For 10 elemental crystals, the table gives the volume per atom and density as calculated with PBE in the unnamed code.

\begin{tabular}{lrrr}
\hline
crystal & structure & volume per atom (Å³) & density (g/cm³) \\
\hline
C & P-4m2 & 7.57 & 2.63 \\
Co & diamond & 14.93 & 6.55 \\
P & I4\_1/amd & 15.22 & 3.38 \\
P & Fmm2 & 17.68 & 2.91 \\
Si & I-4m2 & 22.89 & 2.04 \\
Cd & P-3m1 & 23.10 & 8.08 \\
Ge & P4\_322 & 27.79 & 4.34 \\
In & R32 & 30.04 & 6.35 \\
In & R3 & 30.04 & 6.35 \\
Na & C2/m & 36.93 & 1.03 \\
\hline
\end{tabular}

- The density ranges from 1.03 g/cm³ for Na to 8.08 g/cm³ for Cd.
- The density does not follow the volume per atom in any clear way here.
- In g/cm³, density equals 1.6605 times the mean atomic mass in u over the volume per atom in Å³.